We ran r2SCAN calculations in VASP for 7 crystals that contain aluminium. The table gives the resulting density, Young's modulus and effective electron mass for each of them.

| crystal | structure | density (g/cm³) | Young's modulus (GPa) | electron mass (mₑ) |
|---|---|---|---|---|
| Al4GaAs3N2 | I-4m2 | 4.16 | 151.4 | 0.2 |
| Al2InAs3 | P3m1 | 4.42 | 97.6 | 0.1 |
| Al2CuAgO4 | P-6m2 | 5.75 | 190.6 | 0.8 |
| AlCdAgHgTe4 | I-4 | 6.03 | 41.8 | 0.1 |
| AlInO3 | R3c | 6.19 | 275.5 | 0.3 |
| AlGa2N3 | Immm | 6.39 | 440.4 | 0.3 |
| AlIn2N3 | Immm | 7.32 | 310.9 | 0.2 |

The Young's modulus is highest for AlGa2N3 (440.4 GPa) and lowest for AlCdAgHgTe4 (41.8 GPa). On the whole, a higher density tends to come with a higher Young's modulus. AlCdAgHgTe4 and Al4GaAs3N2 go against this tendency. With a density of 6.03 g/cm³, AlCdAgHgTe4 is above Al4GaAs3N2 (4.16 g/cm³), while the Young's modulus of AlCdAgHgTe4, 41.8 GPa, is lower than that of Al4GaAs3N2, 151.4 GPa.